## Debye temperature, density and bulk modulus in a set of crystals that contain selenium

We used LAMMPS 22 Jul 2025 with Stillinger-Weber to calculate the Debye temperature, density and bulk modulus of 10 crystals that contain selenium. The table shows what came out.

```
crystal        structure  elastic Debye temperature (K)  density (g/cm³)  bulk modulus (GPa)
Zn5HgSe3S3          P3m1                         285.01            5.351                  76
Zn6Cd6TeSe2S9       P31m                         321.81            4.850                  73
Zn3CdTe2Se2         P3m1                         249.44            5.617                  66
Zn2CdHg5Se4S4       Amm2                         218.59            6.976                  64
ZnHg3Se2S2            Pm                         204.30            7.317                  64
Hg3SeS2             P31m                         189.13            7.905                  62
Cd4SeS3            P-43m                         308.98            5.081                  59
Hg4TeSeS2             Cm                         170.21            8.023                  56
ZnHg3Se4           P-43m                         185.62            7.632                  56
Cd4HgTe4Se            P1                         186.17            6.311                  44
```

Crystals with a higher density mostly have a lower Debye temperature. This does not hold for ZnHg3Se2S2 and Cd4HgTe4Se, though: the density of ZnHg3Se2S2 is higher (7.317 g/cm³ compared with 6.311 g/cm³), yet its Debye temperature is higher than that of Cd4HgTe4Se (204.30 K compared with 186.17 K). Hg4TeSeS2 comes out with the highest density in the table, 8.023 g/cm³, while Zn6Cd6TeSe2S9 has the lowest, 4.850 g/cm³.